**Gap between filled and empty levels and maximum atomic spin moment across a set of point defects in crystals that contain oxygen**

The following table summarises calculated gap between filled and empty levels and maximum atomic spin moment for 8 point defects in crystals that contain oxygen, obtained with LDA in CP2K 2026.2. The geometries were taken from an earlier relaxation with PBE+D3(BJ).

```
crystal  crystal structure                                                                  defect  gap between filled and empty levels (eV)  max. spin moment of an atom (μB)
NiO2                 P-3m1  Ni vacancy, −0.5% biaxial strain in the (0001) plane, cell of 26 atoms                                      0.04                              0.59
CdH2O2               P-3m1                                                                16.7% Ag                                      0.58                              0.41
CrO3                  Ama2                                               N-doped, cell of 32 atoms                                      0.88                              0.75
V2O5                  Pmmn                                                                   10% N                                      0.00                              0.82
HgO                   Pnma                                               N-doped, cell of 32 atoms                                      0.43                              0.80
Ge2CO2               I-4m2      N-doped, −0.5% biaxial strain in the (001) plane, cell of 25 atoms                                      0.78                              0.87
AlInO3                 R3m                                                                 8.33% N                                      0.00                              0.58
NaBH8O7                P-1                               H vacancy (site 2 of 8), cell of 33 atoms                                      0.52                              0.57
```

The gap between filled and empty levels and the maximum atomic spin moment do not appear to be related in any consistent way for these crystals.